This table contains the Debye temperature, bulk modulus, band gap and elastic constant C11 of 12 crystals that contain magnesium. All values were obtained from calculations with PBEsol in VASP 6.6.1.

```
crystal,elastic Debye temperature (K),bulk modulus (GPa),band gap (eV),C11 (GPa)
Mg3ScB8 (P6/mmm),1078.5,165.36,0.000,472
MgSc4ZnO8 (F-43m),634.3,157.53,3.537,233
Ca3MgO4 (P4/mmm),701.1,120.33,3.719,230
Ca2MgO3 (P-3m1),693.1,125.94,3.917,226
MgScAu2 (Heusler),241.6,107.88,0.000,137
Mg3ZnSe4 (Pm-3m),364.9,68.97,0.000,129
Mg3ZnSe4 (R-3m),358.8,69.13,0.831,124
MgAu (CsCl type),228.2,93.32,0.000,112
Na2Mg2CS (P4mm),423.8,44.49,0.656,104
MgPbTeSe (R3m),218.5,52.11,0.428,84
Mg2AlAgS4 (I-42m),306.9,65.09,2.341,82
MgHg2Te2S (P3m1),152.3,43.38,0.000,65
```

Among these crystals, the Debye temperature is highest for Mg3ScB8 (1078.5 K) and lowest for MgHg2Te2S (152.3 K). In most cases, a higher Debye temperature is accompanied by a higher elastic constant C11.

Na2Mg2CS departs from this tendency: its Debye temperature is higher than that of MgScAu2 (423.8 K against 241.6 K), yet its elastic constant C11 is lower (104 GPa against 137 GPa). A mean Debye temperature of 676.2 K is found for the 3 crystals that contain oxygen, compared with 374.8 K for the rest of the table.